For 9 carbon vacancies, the defect formation energy, outward shift of the neighbours and maximum shift of a host atom given below were calculated with PET-MAD-S 1.6 using UPET 0.3.1.

| crystal | crystal structure | defect | defect formation energy (eV) | mean outward shift of neighbours (Å) | max. shift of a host atom (Å) |
|---|---|---|---|---|---|
| Ta8C5 | R-3m | C vacancy (site 3 of 3), cell of 25 atoms | −0.244 | 0.01 | 0.041 |
| TiNbCN | I-4m2 | C vacancy (next to 2 Nb and 4 Ti), cell of 31 atoms | 1.174 | 0.06 | 0.084 |
| Ti2CN | Pmmn | C vacancy, cell of 31 atoms | 1.235 | 0.09 | 0.105 |
| ZrHf3C4 | R-3m | C vacancy (next to 3 Hf and 3 Zr), cell of 31 atoms | 1.364 | 0.08 | 0.088 |
| Hf2TaC3 | Immm | C vacancy (site 1 of 2), cell of 29 atoms | 1.496 | 0.08 | 0.116 |
| TaC | P6_3mc | C vacancy (site 3 of 3), cell of 35 atoms | 1.553 | −0.17 | 0.195 |
| TaSiC2 | P3m1 | C vacancy (site 6 of 6), cell of 35 atoms | 1.636 | −0.13 | 0.154 |
| Hf2CN | P-3m1 | C vacancy, cell of 35 atoms | 1.693 | 0.08 | 0.141 |
| Nb2Si3C5 | P3m1 | C vacancy (site 1 of 5), cell of 39 atoms | 3.234 | 0.23 | 0.554 |

The table shows no clear relation between outward shift of the neighbours and defect formation energy. Crystals that contain tantalum, 4 in number, average an outward shift of the neighbours of −0.05 Å, the others 0.11 Å. Of the crystals listed, the C vacancy in Nb2Si3C5 has the largest outward shift of the neighbours (0.23 Å) and the C vacancy in TaC the smallest outward shift of the neighbours (−0.17 Å).

Each defect is neutral, and its energy assumes that atoms are exchanged with the pure elements.